**Computed maximum gap near the Fermi level and substitution energy of point defects in crystals that contain oxygen**

The table lists 7 point defects in crystals that contain oxygen. For each, the maximum gap near the Fermi level and substitution energy come from r2SCAN calculations run in VASP.

| crystal | crystal structure | defect | max. gap near the Fermi level (eV) | substitution energy (eV) |
|---|---|---|---|---|
| In2O3 | R-3c | Pb-doped, cell of 30 atoms | 1.0 | 2.532 |
| BiFeO3 | R3c | Au-doped, cell of 40 atoms | 1.2 | 5.178 |
| B3BiO6 | C2 | Sn-doped, cell of 40 atoms | 1.9 | 4.805 |
| In2Si2O7 | C2/m | Zn-doped, cell of 33 atoms | 3.6 | 3.150 |
| LaYO3 | R32 | Sr-doped, cell of 30 atoms | 4.4 | 4.419 |
| K3NaSe2O8 | P-3m1 | V-doped, cell of 42 atoms | 4.4 | -3.962 |
| BeO | P4_2/mnm | Br-doped, cell of 64 atoms | 7.4 | 12.130 |

Sorting by maximum gap near the Fermi level does not sort the substitution energy in any recognizable way. Of the crystals in the table, Br-doped BeO has the highest substitution energy, 12.130 eV, and V-doped K3NaSe2O8 the lowest substitution energy, -3.962 eV.